# Change in volume per atom and distance to the site's neighbours for a set of point defects in crystals that contain selenium

The change in volume per atom and distance to the site's neighbours in the following table were computed in Quantum ESPRESSO with vdW-DF3-opt2, for 9 point defects in crystals that contain selenium.

| crystal | crystal structure | defect | change in volume (%) | mean distance to neighbours (Å) |
|---|---|---|---|---|
| Bi4As2Se3 | P-3m1 | Ge-doped, cell of 36 atoms | −0.9 | 2.957 |
| AlCuSe2 | I-42d | 10% Ag | 1.3 | 2.598 |
| Ge8Se7S | Pm | Br-doped, cell of 32 atoms | −0.5 | 2.903 |
| InSe | P-6m2 | Al-doped, cell of 32 atoms | −1.0 | 2.523 |
| GaSe | P-6m2 | Li-doped, cell of 32 atoms | −1.0 | 2.453 |
| GaCuSe2 | I-42d | 25% Pt | 1.9 | 2.464 |
| Zn5Cd2Se2S5 | R3m | 25% Sb | 1.2 | 2.681 |
| PbSe2 | I4/mcm | As-doped, cell of 24 atoms | −0.3 | 2.425 |
| MoSe2 | P6_3/mmc | Sc-doped, cell of 24 atoms | 1.5 | 2.608 |

Of all the crystals here, Ge-doped Bi4As2Se3 has the largest distance to the site's neighbours (2.957 Å), while As-doped PbSe2 has the smallest (2.425 Å). The change in volume per atom does not follow the distance to the site's neighbours in any obvious pattern here. The distance to the site's neighbours is almost the same for Li-doped GaSe and GaCuSe2 with 25% Pt, 2.453 Å and 2.464 Å, while the change in volume per atom differs clearly, −1.0 % against 1.9 %.